**Band gaps in a set of crystals of three elements**

For 9 crystals of three elements, the band gaps were obtained from HSE06 calculations carried out with VASP 6.6.1, and the results are collected in the following table. The crystal structures used in these calculations had previously been relaxed with PBE. The column for mean atomic mass follows from the formula of each crystal and does not depend on the calculations.

| crystal | structure | mean atomic mass (u) | band gap (eV) |
|---|---|---|---|
| K2PtH6 | Fm-3m | 31.04 | 5.052 |
| AgNbO3 | Fd-3m | 49.75 | 2.405 |
| La2Zr2O7 | Fd-3m | 52.02 | 5.551 |
| K5Br4Cl | I4/mmm | 55.06 | 5.550 |
| Li4I3Cl | Pm-3m | 55.49 | 5.360 |
| Zn2TeSe | Pmn2_1 | 84.33 | 1.709 |
| Zr3HfSe8 | Pmmm | 90.33 | 0.000 |
| Rb2SnI6 | Fm-3m | 116.78 | 0.915 |
| YPtSb | half-Heusler | 135.25 | 0.660 |

As a rule, those crystals whose mean atomic mass is higher have a band gap that is smaller. Not every pair follows the trend. La2Zr2O7, whose mean atomic mass is higher than that of K2PtH6 (52.02 u versus 31.04 u), has a band gap of 5.551 eV, which is larger than the 5.052 eV found for K2PtH6. Of all the entries, La2Zr2O7 shows the largest band gap (5.551 eV) and Zr3HfSe8 the smallest (0.000 eV).